This table holds substitution energy, distance to the site's neighbours and change in volume per atom of 14 point defects in crystals that contain nitrogen. Each value is a MACE-MPA-0 result from MACE.

| crystal | crystal structure | defect | substitution energy (eV) | mean distance to neighbours (Å) | change in volume (%) |
|---|---|---|---|---|---|
| KNa2BN2 | I4/mmm | Zn-doped, cell of 30 atoms | 1.108 | 2.15 | -2.44 |
| Al3PN2 | P3m1 | C-doped, cell of 24 atoms | 2.108 | 1.95 | -1.14 |
| NbN | WC type | C-doped, −0.5% biaxial strain in the (0001) plane, cell of 54 atoms | 2.165 | 2.23 | 0.11 |
| ZrTiCN | R3m | Sn-doped, cell of 28 atoms | 5.130 | 2.29 | 0.20 |
| HfNb3C2N2 | P-6m2 | O-doped, cell of 32 atoms | -1.696 | 2.32 | 0.21 |
| Al5InN6 | P3m1 | C-doped, cell of 48 atoms | 2.893 | 2.04 | 0.35 |
| TaNb3N4 | P-6m2 | Hf-doped, cell of 32 atoms | -0.605 | 2.24 | 0.61 |
| Sc2GaN3 | P-3m1 | Zr-doped, cell of 24 atoms | 0.349 | 2.25 | 0.85 |
| Nb2VCN2 | P-6m2 | Mo-doped, cell of 24 atoms | 0.711 | 2.16 | 0.97 |
| MoN | P6_3/mmc | Sn-doped, cell of 32 atoms | 3.598 | 2.31 | 2.06 |
| Zr2CN | R-3m | P-doped, cell of 28 atoms | 2.210 | 2.48 | 2.98 |
| InBSbN | R3m | S-doped, cell of 28 atoms | -0.112 | 1.94 | 3.43 |
| Ti2NCl | P-6m2 | O-doped, cell of 36 atoms | -2.042 | 2.24 | 4.18 |
| Si5GeN8 | I-4 | S-doped, cell of 28 atoms | 3.008 | 2.14 | 4.62 |

No clear link between change in volume per atom and distance to the site's neighbours appears here. Averaged over the 4 crystals that contain carbon, the distance to the site's neighbours comes to 2.31 Å. Over the others it comes to 2.15 Å. 2.48 Å for P-doped Zr2CN is the largest distance to the site's neighbours listed. The smallest is 1.94 Å, for S-doped InBSbN.